## Table of shortest interatomic distance and density for crystals that contain copper

In this exercise we look at 11 crystals that contain copper. Their shortest interatomic distance and density were calculated with PBEsol, using the unnamed plane-wave code, and are listed in the table.

\begin{tabular}{lrr}
\hline
crystal & shortest distance (Å) & density (g/cm³) \\
\hline
CuAu3 (Cu3Au type) & 2.81 & 17.32 \\
CuPt (R-3m) & 2.63 & 16.02 \\
CuPd (CsCl type) & 2.56 & 10.86 \\
CoCuTe2 (R-3m) & 2.56 & 8.50 \\
ZnCu (CsCl type) & 2.52 & 8.71 \\
Cr2CuTe4 (spinel) & 2.51 & 6.77 \\
CdCu2GeSe4 (I-42m) & 2.38 & 5.76 \\
Cu2ZnSnSe4 (I-42m) & 2.38 & 5.75 \\
CuCl (wurtzite) & 2.27 & 4.45 \\
Ba2CuHgO4 (P4/mmm) & 1.93 & 7.06 \\
Cu3N (Pm-3m) & 1.88 & 6.37 \\
\hline
\end{tabular}

In most cases, a crystal with a higher density also has a larger shortest interatomic distance. Against this tendency, Ba2CuHgO4 has a higher density than CdCu2GeSe4 (7.06 g/cm³ against 5.76 g/cm³) and still a smaller shortest interatomic distance (1.93 Å against 2.38 Å). Another case to look at is Cu3N compared with Cu2ZnSnSe4. Although Cu3N has the higher density of the two, at 6.37 g/cm³ against 5.75 g/cm³, its shortest interatomic distance is smaller: 1.88 Å for Cu3N, 2.38 Å for Cu2ZnSnSe4.